For 10 crystals of space group Pm that contain oxygen, we calculated the bulk modulus and band gap with PBEsol, running the unnamed code. Here is what came out. With PBEsol, calculated band gaps tend to come out smaller than measured ones.

```
crystal	bulk modulus (GPa)	band gap (eV)
Bi4IBr3O4	35.38	2.2
Li6AsPO8	69.88	4.7
Al2Cu2S3O	90.62	0.7
Li4MgZnSiGeO8	91.71	3.8
Zn3CdSO3	91.72	0.2
LaLuY2O6	140.87	3.9
TaNbV2O10	142.89	1.6
Zn3CdSn2O8	144.68	0.7
TaSbO5	181.12	1.3
Si2GeSnO8	245.75	2.3
```

Of the crystals in the table, Si2GeSnO8 has the highest bulk modulus, at 245.75 GPa, and Bi4IBr3O4 the lowest, at 35.38 GPa. As far as this table goes, the band gap and the bulk modulus look unrelated.